**On the density of states near the Fermi level and mean nearest-neighbour distance of crystals that contain ruthenium**

Using the unnamed code with LDA, the density of states near the Fermi level and mean nearest-neighbour distance were computed for 15 crystals that contain ruthenium. The table below summarises the results.

```
crystal    structure  DOS within 0.2 eV of the Fermi level (states/eV per atom)  mean nearest-neighbour distance (Å)
Al3Ru2        I4/mmm                                                        0.3                               2.5179
La2AlRuO6      Fm-3m                                                        0.4                               2.0239
Sr2RuPbO6     P4/mmm                                                        0.4                               2.1423
Ru2AsTe         Pmm2                                                        0.5                               2.4934
Ru2AsS          Pmm2                                                        0.5                               2.3741
Sr2CaRuO6       I4/m                                                        0.5                               2.0491
Ru2SN           Pmm2                                                        0.6                               2.1856
TaRuO4          Cmmm                                                        0.6                               1.9818
LuRu3C         Pm-3m                                                        0.7                               2.1939
BaSrRu2O6       Imm2                                                        0.8                               2.0762
BaRu2PbO6       Imm2                                                        0.8                               2.0829
Ti2CuRu       P2_1/m                                                        0.8                               2.4666
BaCaRu2O6       Imm2                                                        0.9                               2.0494
Ru3Mo       P6_3/mmc                                                        1.0                               2.6493
Ru2AsO          Pmm2                                                        1.1                               2.2826
```

The density of states near the Fermi level and the mean nearest-neighbour distance did not appear to be related in any clear way for these crystals. The 3 crystals that contain barium had a mean density of states near the Fermi level of 0.8 states/eV per atom, compared with 0.6 states/eV per atom for the others.